### Mean nearest-neighbour distance and density for a set of crystals of space group C2/c

In the table below are the mean nearest-neighbour distance and density of 10 crystals of space group C2/c. These values were not taken from elsewhere but calculated by us with PBE in GPAW 26.7.0. The mean atomic mass in the table is not a result of the calculations but follows directly from the formula.

```
crystal  mean atomic mass (u)  mean nearest-neighbour distance (Å)  density (g/cm³)
KMnS2                    39.5                                 2.47            2.645
NaVO3                    24.4                                 1.83            2.730
ZnP2O6                   24.8                                 1.59            3.424
SbPO5                    33.2                                 1.66            4.276
CsGaTe2                 114.5                                 3.01            4.362
YTaS4                    66.3                                 2.45            5.049
AlTlH4                   39.2                                 1.85            5.443
YTaSe4                   97.6                                 2.58            6.449
YTaO4                    55.6                                 1.98            7.399
Ru2Mo                    99.4                                 2.66           11.466
```

On the whole, crystals with a higher mean atomic mass also tend to have a larger mean nearest-neighbour distance, although the trend is not without exceptions. The comparison between ZnP2O6 and NaVO3 runs the other way. Although the mean atomic mass of ZnP2O6 is higher, at 24.8 u against 24.4 u, its mean nearest-neighbour distance is smaller, at 1.59 Å against 1.83 Å. The largest mean nearest-neighbour distance in the table belongs to CsGaTe2 (3.01 Å), and the smallest to ZnP2O6 (1.59 Å). Along YTaO4 1.98 Å, YTaS4 2.45 Å, YTaSe4 2.58 Å, where only one element is replaced by the next one down its group, each step brings a rise in the mean nearest-neighbour distance.

Volumes calculated with PBE tend to be a little larger than measured ones, which makes the resulting densities slightly too low.